Computed values of minimum optical phonon frequency and minimum direct gap for crystals that contain selenium

I used VASP with r2SCAN to calculate the minimum optical phonon frequency and minimum direct gap of 17 crystals that contain selenium. The table collects the results. The mean atomic mass in the table is not a calculated result. It follows from the formula.

```
crystal      structure  min. optical phonon at Γ (cm⁻¹)  minimum direct gap (eV)  mean atomic mass (u)
TlBiSe2           R-3m                             40.4                      0.5                 142.8
MgCd2Se2S        P-3m1                             66.3                      1.7                  73.2
Mg2HgSeS2         P3m1                             31.6                      1.1                  65.4
Pb2TeSe           R-3m                             23.1                      0.9                 155.2
MgAl2Se4         I-42m                             94.4                      2.8                  56.3
RbAu3Se2         P-3m1                             35.0                      2.2                 139.1
Al2TeSe4          I4/m                             91.3                      2.1                  71.1
TlSe            I4/mcm                             11.9                      1.0                 141.7
MgHgSe2            R3m                             33.2                      0.6                  95.7
ScCuSe2          I-42d                             48.3                      1.5                  66.6
Mg3Te2Se          Imm2                             55.8                      2.8                  67.8
CdAgAuSiSe4        I-4                            −27.1                      0.4                  95.2
Mg2SeS            R-3m                            137.8                      3.4                  39.9
Sr2CaSe3         P-3m1                             79.9                      3.3                  75.4
Ga2CdSe4           I-4                             64.2                      1.9                  81.1
Cd5Te3Se2        I-4m2                             29.1                      1.0                 110.3
ScCuSeO           Pmm2                             69.2                      0.5                  50.9
```

Where the mean atomic mass is higher, the minimum optical phonon frequency tends to be lower. One deviation concerns Ga2CdSe4 and Mg2HgSeS2: with 81.1 u against 65.4 u, Ga2CdSe4 has the higher mean atomic mass, yet its minimum optical phonon frequency, 64.2 cm⁻¹, is higher than the 31.6 cm⁻¹ of Mg2HgSeS2. The minimum optical phonon frequency ranges from −27.1 cm⁻¹ for CdAgAuSiSe4 to 137.8 cm⁻¹ for Mg2SeS.

I list imaginary phonon frequencies as negative numbers in this table. Wherever one appears, the structure is not stable in the form given.